# Crystals of space group I-4 compared by minimum direct gaps

Here we compare minimum direct gaps for 6 crystals of space group I-4. The values come from calculations with B3PW91, run in VASP 6.6.1. All structures come from an earlier relaxation with r2SCAN. The calculations do not give the mean atomic mass. It follows directly from the formula.

| crystal | minimum direct gap (eV) | mean atomic mass (u) |
|---|---|---|
| Cu2ZnSnSe4 | 1.02 | 78 |
| Cd2SiGeN4 | 3.24 | 48 |
| Ca2SiGeN4 | 5.39 | 30 |
| Sr2SiGeN4 | 5.18 | 41 |
| Ba2SiGeN4 | 4.18 | 54 |
| Mg2SiGeN4 | 5.28 | 26 |

Ca2SiGeN4 has the largest minimum direct gap in the table, at 5.39 eV. Cu2ZnSnSe4 has the smallest minimum direct gap, at 1.02 eV. Crystals with a higher mean atomic mass mostly have a smaller minimum direct gap. The trend is not strict. One exception is Ca2SiGeN4 compared with Mg2SiGeN4. The mean atomic mass of Ca2SiGeN4 is higher (30 u against 26 u). Its minimum direct gap, 5.39 eV, is still larger than the 5.28 eV of Mg2SiGeN4. Consider the series Mg2SiGeN4 5.28 eV, Ca2SiGeN4 5.39 eV, Sr2SiGeN4 5.18 eV, Ba2SiGeN4 4.18 eV. One element moves down a group, but the minimum direct gap changes direction along the way.